### Crystals of two elements: computed formation energy, effective hole mass and effective electron mass

Listed here are the formation energy, effective hole mass and effective electron mass of 9 crystals of two elements. All values were obtained from WC calculations run in GPAW.

```
crystal             formation energy (eV/atom)  hole mass (mₑ)  electron mass (mₑ)
SiSn (zinc blende)                      0.1376            0.08               0.130
AlAs (zinc blende)                     -0.4556            0.23               0.308
Mg3P2 (P-3m1)                          -0.6757            0.30               0.335
SiC (zinc blende)                      -0.2582            0.49               0.289
Ag3P (ReO3 type)                        0.2975            0.61               0.279
Cu3P (ReO3 type)                        0.3399            0.69               0.278
SiO2 (rutile)                          -2.7150            1.25               0.429
SiO2 (P4_12_12)                        -2.7732            1.83               0.541
NaN3 (R-3m)                            -0.1303            2.28               1.479
```

Where a crystal has a larger effective electron mass than another, its formation energy is in most cases lower. Exceptions exist, such as NaN3 compared with Mg3P2. The effective electron mass of NaN3 (1.479 mₑ) is larger than that of Mg3P2 (0.335 mₑ), but its formation energy (-0.1303 eV/atom) is higher than -0.6757 eV/atom.

The mean formation energy is -1.4022 eV/atom for the 4 crystals that contain silicon and -0.1248 eV/atom for all others in the table. The lowest formation energy is obtained for SiO2 (P4_12_12) (-2.7732 eV/atom) and the highest formation energy for Cu3P (0.3399 eV/atom).